Calculated density and volume per atom for crystals of three elements

Here are calculated values for 18 crystals of three elements, covering density and volume per atom, obtained with PBEsol using GPAW.

```
crystal                    density (g/cm³)  volume per atom (Å³)
Lu4CdPd (F-43m)                      10.69                  23.8
PbBiO3 (cubic perovskite)             9.64                  16.0
Zn2CdAg (Heusler)                     9.10                  16.0
TaBC2 (P6_3mc)                        8.71                  10.3
Pd4SnN4 (P-43m)                       7.88                  14.1
PbTeO3 (P2_1/m)                       7.47                  17.0
InCuSn2 (Pmma)                        7.41                  23.3
CdHg3S4 (P3m1)                        6.89                  25.4
Zn2PbS3 (P-3m1)                       6.45                  18.6
Ti3TaSi4 (Pmmm)                       6.24                  14.5
Cu2AuCl3 (Cmc2_1)                     6.10                  19.5
BSbO4 (I4_1/amd)                      6.02                   9.0
TiAl5Ir (P4/mmm)                      5.53                  16.1
Zn3Te2S (P3m1)                        5.38                  24.8
NaNbO3 (cubic perovskite)             4.46                  12.2
Na2CuBr3 (P-3m1)                      4.20                  23.0
YPS4 (I-4)                            3.12                  22.0
BeB12C2 (R-3m)                        2.44                   7.4
```

There is no obvious connection between the density and the volume per atom across these crystals. Density is the mean atomic mass divided by the volume per atom. With the mass in u and the volume in Å³, multiplying by 1.6605 gives the density in g/cm³. Lu4CdPd has the highest density in the table at 10.69 g/cm³, while BeB12C2 has the lowest at 2.44 g/cm³. For the 3 crystals that contain cadmium, the mean density is 8.89 g/cm³. The rest of the table averages 6.07 g/cm³. Despite a very similar density, 6.10 g/cm³ and 6.02 g/cm³, the volume per atom of Cu2AuCl3 (19.5 Å³) is clearly different from that of BSbO4 (9.0 Å³).